For 15 crystals that contain gallium we calculated band gaps with G0W0@PBEsol, using VASP, and collected the results in the table. All structures used here come from a prior relaxation with PBE. Mean atomic masses are listed for reference. They follow from the formula alone.

```
crystal,structure,mean atomic mass (u),band gap (eV)
GaIn3S6,R3,60.65,0.7
Ga4As3P,Amm2,66.83,1.1
AlGa2BP4,Pm,37.64,1.4
GaAlAs2,P-4m2,61.64,1.5
Al2GaInN4,P3m1,36.82,2.0
AlGa3P4,P-43m,45.01,2.1
GaIn3O6,R3,51.02,2.2
AlGaCu2O4,P-3m1,35.97,2.3
Al2GaInN4,P-42m,36.82,2.7
AlGa5N6,P31m,38.30,3.2
GaAlN2,Pmn2_1,31.18,4.1
AlGaBN3,P3m1,24.92,4.2
GaAl3N4,Pmm2,25.84,4.5
Al5GaN6,P31m,24.06,5.1
GaF3,R-3c,31.68,8.5
```

Of all entries, GaF3 has the largest band gap (8.5 eV) and GaIn3S6 the smallest band gap (0.7 eV). Crystals with a larger band gap mostly have a lower mean atomic mass. The tendency does not hold for GaIn3O6 and AlGa2BP4. The band gap of GaIn3O6 is larger, at 2.2 eV against 1.4 eV, but its mean atomic mass is higher: 51.02 u against 37.64 u. Averaged over the 3 crystals that contain phosphorus, the band gap is 1.5 eV, against 3.4 eV for the rest.